Consider the 11 crystals of three elements in the table below, whose Debye temperature, density and formation energy have been obtained from LDA calculations run in CP2K. Only the mean atomic mass does not stem from the calculations, since the formula already determines it.

| crystal | elastic Debye temperature (K) | mean atomic mass (u) | density (g/cm³) | formation energy (eV/atom) |
|---|---|---|---|---|
| TiCoAs (half-Heusler) | 516.33 | 60.57 | 7.289 | -0.937 |
| Al3P2N (P3m1) | 584.66 | 26.15 | 2.642 | -0.711 |
| CdPbSe2 (R-3m) | 215.17 | 119.39 | 8.111 | -0.478 |
| LaZnHg2 (Heusler) | 79.73 | 151.37 | 11.105 | -0.431 |
| Al4AsP3 (Pm-3m) | 484.84 | 34.47 | 3.537 | -0.349 |
| Ga4SbAs3 (P-43m) | 311.42 | 78.18 | 5.505 | -0.259 |
| Ga3SbAs2 (I-4m2) | 308.53 | 80.13 | 5.541 | -0.242 |
| In2SbP (P-4m2) | 238.37 | 95.59 | 5.455 | -0.117 |
| ZnGeSb2 (I-42d) | 253.97 | 95.38 | 5.797 | 0.019 |
| B4SbAs3 (P-43m) | 622.09 | 48.72 | 5.676 | 0.110 |
| B4Sb3As (P-43m) | 522.08 | 60.43 | 6.135 | 0.308 |

The Debye temperature is highest for B4SbAs3, at 622.09 K, and lowest for LaZnHg2, at 79.73 K. There is a general tendency for the mean atomic mass to be lower in crystals whose Debye temperature is higher, even if not every pair follows it.

A case that runs against it is B4Sb3As, whose Debye temperature of 522.08 K exceeds the 484.84 K of Al4AsP3, while its mean atomic mass of 60.43 u is higher than the value for Al4AsP3, 34.47 u. The 6 crystals that contain arsenic have a mean Debye temperature of 460.88 K, while the others average 274.38 K.